For 14 crystals of space group P6_3/mmc, the mean nearest-neighbour distance, formation energy and density were calculated with PBEsol. The program used was the unnamed code. The table below shows the results.

| crystal | mean nearest-neighbour distance (Å) | formation energy (eV/atom) | density (g/cm³) |
|---|---|---|---|
| Sc2Al | 2.88 | −0.36 | 3.13 |
| Sc2GaC | 2.45 | −0.57 | 4.24 |
| BaNiS3 | 2.46 | −1.00 | 4.74 |
| RbBiTe2 | 3.26 | −0.60 | 6.05 |
| TiAs | 2.53 | −0.99 | 6.08 |
| Zr2MoC | 2.44 | −0.22 | 7.58 |
| Nb2AsC | 2.32 | −0.75 | 8.07 |
| Ta2Al3C4 | 2.05 | −0.30 | 8.19 |
| Mn3Ge | 2.48 | −0.09 | 8.58 |
| Mo2GeC | 2.26 | −0.17 | 8.81 |
| LaZnTl | 2.94 | −0.39 | 9.00 |
| TiRe2 | 2.66 | −0.18 | 14.63 |
| ZrRe2 | 2.74 | −0.35 | 15.03 |
| HfRe2 | 2.72 | −0.37 | 18.09 |

In this table, the mean nearest-neighbour distance and the formation energy show no clear relation.